# Computed values for films that contain zirconium: surface energy, mean nearest-neighbour distance and work function

The table covers 9 films that contain zirconium. Its columns give the surface energy, mean nearest-neighbour distance and work function, as calculated with PBE in the unnamed code.

| crystal | crystal structure | film | surface energy (J/m²) | mean nearest-neighbour distance (Å) | work function (eV) |
|---|---|---|---|---|---|
| ZrTiSi2(010) | Pmn2_1 | 13.5 Å | 2.4 | 2.52 | 2.614 |
| ZrZnAgC2(100) | I-4m2 | 4.1 Å | 0.9 | 2.05 | 3.401 |
| Zr2NbMoC4(010) | C2/m | 6.4 Å | 2.8 | 2.10 | 3.551 |
| Zr3Te2S(10-10) | R32 | 9.2 Å | 1.0 | 2.71 | 3.589 |
| Zr3VRu3Si2(10-10) | P-62m | 5.7 Å | 2.5 | 2.59 | 3.628 |
| ZrWSi2Ge2(010) | Amm2 | 9.5 Å | 1.5 | 2.64 | 3.902 |
| ZrTiC2(110) | P4/mmm | 6.8 Å | 1.5 | 2.20 | 3.975 |
| ZrOs(110) | CsCl type | 13.9 Å | 2.3 | 2.78 | 4.257 |
| ZrNb2(010) | Fmmm | 4.9 Å | 1.7 | 2.80 | 4.339 |

The table shows a tendency. The larger the mean nearest-neighbour distance, the larger the work function, in most cases. Zr3Te2S(10-10) goes against this tendency when set beside ZrTiC2(110). Its mean nearest-neighbour distance is larger (2.71 Å against 2.20 Å). Its work function is smaller (3.589 eV against 3.975 eV). Among these crystals, the work function is largest for ZrNb2(010) and smallest for ZrTiSi2(010). The values are 4.339 eV and 2.614 eV.